## Crystals of three elements, with elastic constant C44, Fermi velocity, elastic constant C12 and elastic constant C11

The table lists elastic constant C44, Fermi velocity, elastic constant C12 and elastic constant C11 for 7 crystals of three elements. All values were calculated with PBEsol in VASP.

| crystal | C44 (GPa) | mean Fermi velocity (×10⁵ m/s) | C12 (GPa) | C11 (GPa) |
|---|---|---|---|---|
| AlFe2W (Heusler) | 139 | 1.9 | 241.66 | 300.66 |
| LiCo2Ge (Heusler) | 129 | 3.6 | 122.34 | 277.29 |
| Mn2ZnNi (P4/mmm) | 115 | 3.1 | 138.55 | 174.71 |
| Ni2CuSn (Heusler) | 99 | 6.3 | 172.47 | 170.29 |
| ZrCo2Sn (Heusler) | 96 | 3.4 | 128.94 | 262.01 |
| TiGaAu2 (Heusler) | 60 | 4.2 | 154.20 | 150.74 |
| Li2CuSb (Heusler) | 56 | 6.5 | 57.93 | 37.81 |

Of all entries, Li2CuSb has the highest Fermi velocity (6.5 ×10⁵ m/s) and AlFe2W the lowest (1.9 ×10⁵ m/s). Where the Fermi velocity is higher, the elastic constant C11 is usually lower. The trend is not followed by LiCo2Ge and Mn2ZnNi. The Fermi velocity of LiCo2Ge is higher (3.6 ×10⁵ m/s, against 3.1 ×10⁵ m/s for Mn2ZnNi), while the elastic constant C11 of LiCo2Ge, at 277.29 GPa, is higher than the 174.71 GPa of Mn2ZnNi.